We report the work function and density of states near the Fermi level of 9 sheets that contain tellurium. Each value was calculated with r2SCAN, as implemented in GPAW. All structures used here were relaxed beforehand with PBE+D3(BJ).

<table>
<tr><th>crystal</th><th>form</th><th>work function (eV)</th><th>DOS within 0.2 eV of the Fermi level (states/eV per atom)</th></tr>
<tr><td>ZrHfTe2Se2</td><td>2 layers</td><td>5.033</td><td>0.147</td></tr>
<tr><td>HfTeSe</td><td>2 layers</td><td>4.821</td><td>0.147</td></tr>
<tr><td>WTe2</td><td>2 layers</td><td>4.487</td><td>0.154</td></tr>
<tr><td>HfTe2</td><td>3 layers</td><td>4.842</td><td>0.208</td></tr>
<tr><td>B2TeS2</td><td>turned 180°, S over S</td><td>3.728</td><td>0.258</td></tr>
<tr><td>ZrTe2</td><td>4 layers</td><td>4.996</td><td>0.272</td></tr>
<tr><td>PtTe</td><td>2 layers</td><td>4.754</td><td>0.437</td></tr>
<tr><td>FeTe</td><td>4 layers</td><td>4.738</td><td>0.492</td></tr>
<tr><td>NbTeSe</td><td>2 layers</td><td>5.086</td><td>0.937</td></tr>
</table>

In this table, the density of states near the Fermi level and the work function vary largely independently of each other. The 3 crystals that contain hafnium have a mean density of states near the Fermi level of 0.167 states/eV per atom, compared with 0.425 states/eV per atom for the others.